The following 7 crystals of 5 elements are listed with their effective hole mass and band gap, as calculated in the unnamed code with r2SCAN+rVV10. Before these calculations, all structures had been relaxed with PBEsol.

| crystal | hole mass (mₑ) | band gap (eV) |
|---|---|---|
| BaSrZn2S2O2 (Amm2) | 0.699 | 2.7 |
| KLaTaBiO6 (P4mm) | 0.842 | 2.0 |
| Mg2Cd2TeSeS2 (Cmm2) | 0.412 | 1.7 |
| Mg4Cd4TeSe3S4 (Imm2) | 0.446 | 1.7 |
| Mg4Cd4Te3SeS4 (Imm2) | 0.405 | 1.4 |
| Sc4Al2GaInN8 (P2/m) | 0.324 | 1.3 |
| Al2GaInBP5 (R3m) | 0.343 | 0.4 |

Effective hole mass and band gap tend to rise together: where effective hole mass is larger, band gap is mostly larger. One exception: KLaTaBiO6, with effective hole mass 0.842 mₑ, has a band gap of 2.0 eV, while BaSrZn2S2O2, with effective hole mass 0.699 mₑ, has 2.7 eV. So KLaTaBiO6 has the larger effective hole mass but its band gap is smaller. The effective hole mass of KLaTaBiO6, 0.842 mₑ, is the largest in the table. That of Sc4Al2GaInN8, 0.324 mₑ, is the smallest.